This page gathers mean nearest-neighbour distance, surface energy and density of states near the Fermi level for 7 films that contain selenium. None of these numbers are measured. They come from PBEsol calculations run in the unnamed plane-wave code.

| crystal | crystal structure | film | mean nearest-neighbour distance (Å) | surface energy (J/m²) | DOS within 0.2 eV of the Fermi level (states/eV per atom) |
|---|---|---|---|---|---|
| CdSe(110) | rock salt | 8.0 Å | 2.653 | 0.521 | 0.075 |
| TaNbSe8(100) | P422 | 17.7 Å | 2.570 | 0.143 | 0.282 |
| NiSbSe(001) | P2_13 | 12.1 Å | 2.433 | 0.639 | 0.465 |
| PdSe(11-20) | NiAs type | 5.7 Å | 2.508 | 0.626 | 0.518 |
| NbPSe(100) | Immm | 6.9 Å | 2.440 | 1.437 | 0.606 |
| La2Co2Se2O3(100) | I4/mmm | 4.0 Å | 2.234 | 0.726 | 0.676 |
| CuSe(110) | zinc blende | 7.6 Å | 2.284 | 0.513 | 0.847 |

The highest density of states near the Fermi level in the table belongs to CuSe(110) (0.847 states/eV per atom). The lowest density of states near the Fermi level belongs to CdSe(110) (0.075 states/eV per atom). Crystals with a higher density of states near the Fermi level tend to have a smaller mean nearest-neighbour distance, though not in every case. An example that breaks the pattern: PdSe(11-20) (density of states near the Fermi level 0.518 states/eV per atom, mean nearest-neighbour distance 2.508 Å) and NiSbSe(001) (density of states near the Fermi level 0.465 states/eV per atom, mean nearest-neighbour distance 2.433 Å). Although the density of states near the Fermi level of PdSe(11-20) is higher, its mean nearest-neighbour distance is larger.